We collect here the elastic constant C12 and Young's modulus of 11 crystals of two elements. Each value was computed with AM05 using SIESTA 5.4.2.

```
crystal,structure,C12 (GPa),Young's modulus (GPa)
ZrN,rock salt,110,408
HfO2,rutile,200,277
Fe3Au,Cu3Au type,162,191
NiSb,NiAs type,105,146
LuAu,CsCl type,90,124
Si3Sn,P-4m2,28,116
LiH,rock salt,10,96
Mg2Pb,antifluorite,27,61
LiAg,CsCl type,49,54
NaH,rock salt,12,44
CdTe,wurtzite,30,34
```

The elastic constant C12 ranges from 10 GPa for LiH to 200 GPa for HfO2. In most cases, a higher Young's modulus goes with a higher elastic constant C12.

The trend does not hold for LiH relative to CdTe. The Young's modulus is higher for LiH (96 GPa) than for CdTe (34 GPa). The elastic constant C12 of LiH (10 GPa) is nonetheless lower than that of CdTe (30 GPa). Si3Sn likewise breaks the pattern relative to LiAg. It has the higher Young's modulus of the two, 116 GPa compared with 54 GPa. Its elastic constant C12 is nonetheless lower, 28 GPa compared with 49 GPa.